Band gap, ionisation energy and electron affinity of sheets that contain tin: calculated values

For 8 sheets that contain tin, the band gap, ionisation energy and electron affinity were calculated with LDA, using GPAW, and are listed below. The structures used here come from a prior relaxation with PBE.

\begin{tabular}{lrrr}
\hline
crystal & band gap (eV) & ionisation energy (eV) & electron affinity (eV) \\
\hline
SiGeSn2S8 & 0.629 & 6.64 & 6.011 \\
ZrTiSnS6 & 0.336 & 6.60 & 6.263 \\
SiGeSn2Se2S6 & 0.453 & 6.46 & 6.005 \\
SiGeSn2Se4S4 & 0.362 & 6.33 & 5.969 \\
SiGeSn2Se6S2 & 0.297 & 6.16 & 5.859 \\
SnBiSbSe4 & 0.451 & 5.78 & 5.330 \\
SnO & 2.844 & 5.59 & 2.747 \\
Si4Sn2As3P3 & 1.541 & 5.52 & 3.984 \\
\hline
\end{tabular}

The electron affinity is largest for ZrTiSnS6, at 6.263 eV, and smallest for SnO, at 2.747 eV. As a tendency, the crystals with the higher ionisation energies also have the larger electron affinities. The tendency does not hold for SiGeSn2S8 compared with ZrTiSnS6. Although the ionisation energy of SiGeSn2S8 is higher, at 6.64 eV against 6.60 eV, its electron affinity of 6.011 eV is smaller than the 6.263 eV of ZrTiSnS6.